## Crystals that contain aluminium: basal-plane Drude plasma energy and product of resistivity and mean free path

Below are the basal-plane Drude plasma energy and product of resistivity and mean free path of 6 crystals that contain aluminium. The calculations used r2SCAN as implemented in the unnamed code. The geometries used here come from earlier relaxations with PBEsol. The mean atomic mass is not a calculated result. It follows directly from the formula.

```json
[
  {"crystal": "Al4CuRh", "structure": "I422", "mean atomic mass (u)": 45.7, "basal-plane Drude plasma energy (eV)": 6.74, "resistivity × mean free path (×10⁻¹⁶ Ω m²)": 10.8},
  {"crystal": "TiAlCu", "structure": "I4mm", "mean atomic mass (u)": 46.1, "basal-plane Drude plasma energy (eV)": 3.63, "resistivity × mean free path (×10⁻¹⁶ Ω m²)": 12.5},
  {"crystal": "VAl2", "structure": "P6/mmm", "mean atomic mass (u)": 35.0, "basal-plane Drude plasma energy (eV)": 3.65, "resistivity × mean free path (×10⁻¹⁶ Ω m²)": 11.4},
  {"crystal": "Al2CuRh", "structure": "P4/mmm", "mean atomic mass (u)": 55.1, "basal-plane Drude plasma energy (eV)": 5.53, "resistivity × mean free path (×10⁻¹⁶ Ω m²)": 11.6},
  {"crystal": "TiAlCoRh", "structure": "P4mm", "mean atomic mass (u)": 59.2, "basal-plane Drude plasma energy (eV)": 3.88, "resistivity × mean free path (×10⁻¹⁶ Ω m²)": 14.4},
  {"crystal": "AlNiPt", "structure": "I4mm", "mean atomic mass (u)": 93.6, "basal-plane Drude plasma energy (eV)": 5.78, "resistivity × mean free path (×10⁻¹⁶ Ω m²)": 9.6}
]
```

TiAlCoRh has the largest product of resistivity and mean free path in the table, 14.4 ×10⁻¹⁶ Ω m², and AlNiPt has the smallest product of resistivity and mean free path, 9.6 ×10⁻¹⁶ Ω m². The basal-plane Drude plasma energy and the product of resistivity and mean free path tend to move in opposite directions: a higher basal-plane Drude plasma energy usually comes with a smaller product of resistivity and mean free path. Al4CuRh and AlNiPt go against this tendency. Al4CuRh has the higher basal-plane Drude plasma energy (6.74 eV against 5.78 eV), yet its product of resistivity and mean free path is larger: 10.8 ×10⁻¹⁶ Ω m² against 9.6 ×10⁻¹⁶ Ω m².